Point defects in crystals that contain oxygen, computed density of states near the Fermi level, change in volume per atom and distance to the site's neighbours

Listed here are 6 point defects in crystals that contain oxygen together with their density of states near the Fermi level, change in volume per atom and distance to the site's neighbours, each calculated with r2SCAN+D3(BJ) in the unnamed code.

\begin{tabular}{lrrrrr}
\hline
crystal & crystal structure & defect & DOS within 0.4 eV of the Fermi level (states/eV per atom) & change in volume (\%) & mean distance to neighbours (Å) \\
\hline
CsOs2O6 & Fd-3m & N-doped, cell of 36 atoms & 0.51 & -0.063 & 1.778 \\
CaCu2O3 & Pmmn & F-doped, cell of 48 atoms & 0.30 & -0.056 & 1.995 \\
TaIrO4 & Pmn2\_1 & 12.5\% Sb & 0.24 & 1.450 & 2.238 \\
La2BiO2 & I4/mmm & S-doped, cell of 25 atoms & 0.18 & 3.633 & 2.638 \\
SnO & P4/nmm & 12.5\% N & 0.10 & -2.858 & 2.163 \\
CdSn5O6 & Pmm2 & S-doped, cell of 24 atoms & 0.09 & 5.275 & 2.717 \\
\hline
\end{tabular}

S-doped CdSn5O6 shows the largest distance to the site's neighbours, 2.717 Å, whereas N-doped CsOs2O6 shows the smallest, 1.778 Å. There is a general tendency for the density of states near the Fermi level to be lower in crystals whose distance to the site's neighbours is larger. Comparing TaIrO4 with 12.5% Sb with SnO with 12.5% N gives a counterexample. The distance to the site's neighbours is larger for TaIrO4 with 12.5% Sb (2.238 Å against 2.163 Å), while the density of states near the Fermi level is higher (0.24 states/eV per atom against 0.10 states/eV per atom).